Using CP2K 2026.2, the effective hole mass and minimum direct gap were calculated at the LDA level for 13 crystals that contain yttrium, and the values are summarised in the following table. The crystal structures used in these calculations had previously been relaxed with PBEsol. Mean atomic masses were computed from the chemical formulae and do not depend on the calculations.

| crystal | structure | mean atomic mass (u) | hole mass (mₑ) | minimum direct gap (eV) |
|---|---|---|---|---|
| YAl2GaN4 | P-42m | 33.58 | 1.59 | 2.6 |
| Y2GaBN4 | P3m1 | 39.30 | 1.26 | 1.2 |
| YAl2Ga3N6 | P3m1 | 36.34 | 0.84 | 2.2 |
| Y3Al2InN6 | Cm | 43.30 | 0.70 | 1.4 |
| YSc2Ga3N6 | P3m1 | 39.34 | 0.64 | 1.2 |
| Y2Sc2GaInN6 | C2 | 44.69 | 0.62 | 1.4 |
| Y3AlGaN5 | Cm | 43.35 | 0.51 | 1.3 |
| Y4InN5 | Immm | 54.05 | 0.49 | 0.7 |
| YAlInN3 | Imm2 | 45.45 | 0.46 | 1.4 |
| YAlGaN3 | Imm2 | 37.94 | 0.45 | 1.5 |
| YSc2Ga3N6 | C2 | 39.34 | 0.44 | 1.7 |
| YSc2Al3N6 | C2 | 28.65 | 0.42 | 1.6 |
| YSc2InN4 | I-4m2 | 43.71 | 0.33 | 0.6 |

At 2.6 eV, the minimum direct gap of YAl2GaN4 is the largest in the set. The smallest value, 0.6 eV, belongs to YSc2InN4. The minimum direct gap broadly decreases as the mean atomic mass increases across the table. The comparison of Y2Sc2GaInN6 with Y2GaBN4 runs counter to this trend. Although Y2Sc2GaInN6 has the higher mean atomic mass of the two (44.69 u against 39.30 u), its minimum direct gap is larger (1.4 eV against 1.2 eV). Of the crystals in the table, 7 contain aluminium. Their mean minimum direct gap is 1.7 eV, whereas the remaining crystals average 1.1 eV.